What follows is a table of minimum direct gap and effective electron mass for 6 single layers, computed with r2SCAN in VASP 6.6.1. Before these runs, all structures were relaxed with LDA.

```
crystal    minimum direct gap (eV)  electron mass (mₑ)
Cd2SeS                         1.0                 0.4
Sb2Se3                         1.1                 0.1
Sb2S3                          1.5                 0.2
Al4TeSe2S                      1.9                 0.4
In4TeSe2S                      2.0                 0.2
Ga4TeSe2S                      2.0                 0.3
```

No clear trend links minimum direct gap to effective electron mass in this set.